8 films that contain scandium are listed below with their density of states near the Fermi level and work function. All values were calculated with LDA in CP2K 2026.2. Structures: relaxed with r2SCAN before these calculations.

```
crystal         crystal structure    film  DOS within 0.2 eV of the Fermi level (states/eV per atom)  work function (eV)
ScAs(001)               rock salt   8.1 Å                                                        0.1                 4.4
ScGa3C3(11-20)              P-6m2   5.1 Å                                                        0.2                 4.1
ScAgGe(10-10)               P-62m  19.7 Å                                                        0.4                 4.0
ScTi2N3(010)                 Immm   6.4 Å                                                        0.4                 3.1
Sc5GeTe4(110)                I4/m  12.9 Å                                                        0.7                 3.6
MgSc2N(10-10)            P6_3/mmc  11.1 Å                                                        0.8                 3.1
Sc6In2O(111)                Fm-3m  15.4 Å                                                        1.2                 4.0
Sc2Sb(101)                 P4/nmm  14.7 Å                                                        1.3                 2.8
```

Of all entries, ScAs(001) shows the largest work function (4.4 eV) and Sc2Sb(101) the smallest work function (2.8 eV). In most cases, the work function is smaller where the density of states near the Fermi level is higher. Sc6In2O(111) has a higher density of states near the Fermi level than ScTi2N3(010) (1.2 states/eV per atom against 0.4 states/eV per atom). Its work function is nevertheless larger: 4.0 eV against 3.1 eV.